Calculated values of ionisation energy, electron affinity and band gap are given below for 10 films that contain indium. All were obtained with WC using SIESTA. The calculations were performed on structures previously relaxed at the PBEsol level.

```
crystal            crystal structure    film  ionisation energy (eV)  electron affinity (eV)  band gap (eV)
InAs(110)                zinc blende   4.3 Å                   5.093                    3.47          1.624
AlInO3(11-20)                    R3m   9.7 Å                   5.728                    4.38          1.344
Ga2InN3(100)                  Cmc2_1   5.0 Å                   5.891                    4.68          1.214
GaIn4Sb5(100)                   Imm2   4.6 Å                   4.726                    3.59          1.137
GaIn2SbAs2(11-20)               P3m1   8.6 Å                   4.768                    3.81          0.956
Sc3InN4(11-20)                  R-3m   6.4 Å                   3.746                    2.80          0.942
In2TeC(11-20)                    R3m   7.9 Å                   4.781                    4.05          0.729
GaInN2(11-20)                   P3m1   5.0 Å                   5.219                    4.56          0.657
Ga3InC3(11-20)                 P-6m2   3.4 Å                   4.524                    4.00          0.519
In2PN(110)                    Pmc2_1  16.6 Å                   5.048                    4.63          0.416
```

Crystals with a higher ionisation energy tend to have a larger electron affinity as well. An exception is formed by InAs(110) and Ga3InC3(11-20): the ionisation energy of InAs(110) (5.093 eV) is higher than that of Ga3InC3(11-20) (4.524 eV), yet its electron affinity (3.47 eV) is smaller than that of Ga3InC3(11-20) (4.00 eV). The largest electron affinity in the table is found for Ga2InN3(100) (4.68 eV), the smallest for Sc3InN4(11-20) (2.80 eV).